## Results for films that contain tellurium: mean nearest-neighbour distance, electron affinity, ionisation energy and surface energy

Calculated mean nearest-neighbour distance, electron affinity, ionisation energy and surface energy (method LDA, code unnamed) are tabulated for 10 films that contain tellurium.

| crystal | crystal structure | film | mean nearest-neighbour distance (Å) | electron affinity (eV) | ionisation energy (eV) | surface energy (J/m²) |
|---|---|---|---|---|---|---|
| Y4Te4SeS(100) | Imm2 | 6.7 Å | 2.775 | 3.86 | 3.89 | 0.75 |
| GaIn3Te4(100) | I-42m | 12.3 Å | 2.829 | 4.81 | 4.83 | 0.28 |
| CdPbTe2(11-20) | R-3m | 8.7 Å | 2.836 | 4.48 | 4.87 | 0.38 |
| PbTe(110) | rock salt | 13.5 Å | 3.037 | 4.27 | 4.88 | 0.43 |
| ZnHg2Te3(010) | Imm2 | 20.0 Å | 2.653 | 4.67 | 5.01 | 0.27 |
| ZnCd2Te2Se(010) | Imm2 | 10.9 Å | 2.591 | 4.29 | 5.31 | 0.40 |
| Zn2CdHg2Te5(010) | Cm | 4.4 Å | 2.605 | 3.61 | 5.32 | 0.28 |
| ZnCdTeSe(11-20) | R3m | 12.7 Å | 2.507 | 4.34 | 5.34 | 0.25 |
| AlAgTe2(110) | I-42d | 11.0 Å | 2.601 | 4.18 | 5.55 | 0.41 |
| Be2Cd2HgTe5(11-20) | R3m | 4.3 Å | 2.517 | 3.52 | 5.60 | 0.25 |

A higher ionisation energy mostly goes with a smaller mean nearest-neighbour distance. Compare PbTe(110) and Y4Te4SeS(100): ionisation energy 4.88 eV and 3.89 eV, mean nearest-neighbour distance 3.037 Å and 2.775 Å. Despite the higher ionisation energy, PbTe(110) has the larger mean nearest-neighbour distance. The ionisation energy ranges from 3.89 eV for Y4Te4SeS(100) to 5.60 eV for Be2Cd2HgTe5(11-20).